For 7 crystals of space group C2/m, the table gives density and mean nearest-neighbour distance as calculated with PBEsol in VASP. Only the formula is needed for the mean atomic mass, so this column is not a calculated result.

```
crystal,mean atomic mass (u),density (g/cm³),mean nearest-neighbour distance (Å)
ZnPb4Te5,153,8.185,3.039
Cs2PbSe3,118,4.891,2.918
ZnIn,90,7.447,2.843
InCo2Sb,89,9.227,2.526
Ni7RuSi4,52,7.888,2.325
Ta3CN2,97,15.076,2.171
Nb6C5,56,7.808,2.134
```

Looking at the mean nearest-neighbour distance alone, the range runs from 2.134 Å for Nb6C5 to 3.039 Å for ZnPb4Te5. A tendency is clear: where the mean nearest-neighbour distance is larger, the mean atomic mass is mostly higher too. Against the trend, the mean atomic mass of InCo2Sb (89 u) is lower than that of Ta3CN2 (97 u), even though the mean nearest-neighbour distance of InCo2Sb is larger, 2.526 Å against 2.171 Å.